## Calculated gap between filled and empty levels, maximum atomic spin moment and outward shift of the neighbours for point defects in crystals that contain fluorine

The table below lists gap between filled and empty levels, maximum atomic spin moment and outward shift of the neighbours for 10 point defects in crystals that contain fluorine, calculated with r2SCAN in the unnamed plane-wave code.

| crystal | crystal structure | defect | gap between filled and empty levels (eV) | max. spin moment of an atom (μB) | mean outward shift of neighbours (Å) |
|---|---|---|---|---|---|
| MoBiF6 | R-3 | Bi vacancy, cell of 31 atoms | 0.66 | 2.0 | 0.26 |
| BaLiF3 | cubic perovskite | Ba vacancy, cell of 39 atoms | 0.00 | 0.1 | 0.12 |
| KBe2BO3F2 | R32 | Be vacancy, cell of 35 atoms | 0.03 | 0.4 | 0.09 |
| SrCaF4 | P4/mmm | Sr vacancy, cell of 47 atoms | 0.05 | 0.2 | 0.09 |
| Rb3KH2F2 | I4/mmm | H vacancy, cell of 31 atoms | 1.05 | 0.0 | 0.06 |
| LiF | rock salt | F vacancy, cell of 53 atoms | 1.83 | 0.0 | 0.04 |
| LaH2F | P6/mmm | F vacancy, cell of 31 atoms | 0.70 | 0.1 | 0.03 |
| CaF2 | fluorite | F vacancy, cell of 23 atoms | 1.08 | 0.0 | 0.01 |
| Ba3CaCl4F4 | I4mm | Cl vacancy (13-fold site), cell of 23 atoms | 0.84 | 0.0 | -0.05 |
| CdPtF6 | R-3 | F vacancy, cell of 31 atoms | 1.59 | 0.5 | -0.16 |

- In most pairs of crystals, the one with the larger gap between filled and empty levels has the smaller outward shift of the neighbours.
- For the F vacancy in LiF and the Cl vacancy in Ba3CaCl4F4 the order is different: the F vacancy in LiF has the larger gap between filled and empty levels (1.83 eV versus 0.84 eV), while its outward shift of the neighbours (0.04 Å) is larger than that of the Cl vacancy in Ba3CaCl4F4 (-0.05 Å).
- The Bi vacancy in MoBiF6 has the largest outward shift of the neighbours here, at 0.26 Å, and the F vacancy in CdPtF6 the smallest, at -0.16 Å.